**Computed data for crystals that contain bismuth: mean nearest-neighbour distance, formation energy and Fermi velocity**

The table lists the calculated mean nearest-neighbour distance, formation energy and Fermi velocity of 6 crystals that contain bismuth, obtained with PBEsol in VASP.

```
crystal   structure  mean nearest-neighbour distance (Å)  formation energy (eV/atom)  mean Fermi velocity (×10⁵ m/s)
AuBiTe2         R3m                                 2.92                      0.0073                           6.659
AgBi3          Cmmm                                 3.31                      0.1835                           8.112
SnBiF         P-6m2                                 2.85                     -0.7974                           7.058
CoCuAgBi       P3m1                                 2.59                      0.5611                           2.512
GaBi      CsCl type                                 3.17                      0.1023                          12.125
InBi         P4/nmm                                 3.11                     -0.0111                           6.673
```

In the table, the largest mean nearest-neighbour distance belongs to AgBi3 (3.31 Å) and the smallest mean nearest-neighbour distance to CoCuAgBi (2.59 Å). In general, the Fermi velocity is higher for crystals whose mean nearest-neighbour distance is larger. Compared with SnBiF, AuBiTe2 has the larger mean nearest-neighbour distance (2.92 Å against 2.85 Å), yet its Fermi velocity is lower, at 6.659 ×10⁵ m/s against 7.058 ×10⁵ m/s.